### Calculated density, minimum optical phonon frequency and lattice parameter c for crystals of space group P6_3/mcm

We used the unnamed code with PBEsol to calculate the density, minimum optical phonon frequency and lattice parameter c of 6 crystals of space group P6_3/mcm, and the table summarizes what came out.

```
crystal   density (g/cm³)  min. optical phonon at Γ (cm⁻¹)   c (Å)
Ta5C3                15.9                          -241.79  5.0716
Th5Sb3               10.8                            36.47  6.3458
Th5Sn3               10.5                            37.75  6.3502
La5Pb3Cl              8.2                            33.41  6.7828
La5Pb3C               8.3                           -31.85  6.7928
La5Pb3Br              8.3                            35.14  6.8519
```

On the whole, crystals with a higher density tend to have a smaller lattice parameter c, although the trend is not without exceptions. La5Pb3Br and La5Pb3Cl run against this tendency. Although the density of La5Pb3Br is higher, 8.3 g/cm³ as against 8.2 g/cm³, its lattice parameter c (6.8519 Å) is larger than that of La5Pb3Cl (6.7828 Å). The highest density in the table belongs to Ta5C3, at 15.9 g/cm³, while La5Pb3Cl has the lowest, at 8.2 g/cm³. Negative values among the phonon frequencies in the table represent imaginary frequencies. Their presence means that this form of the structure is not stable.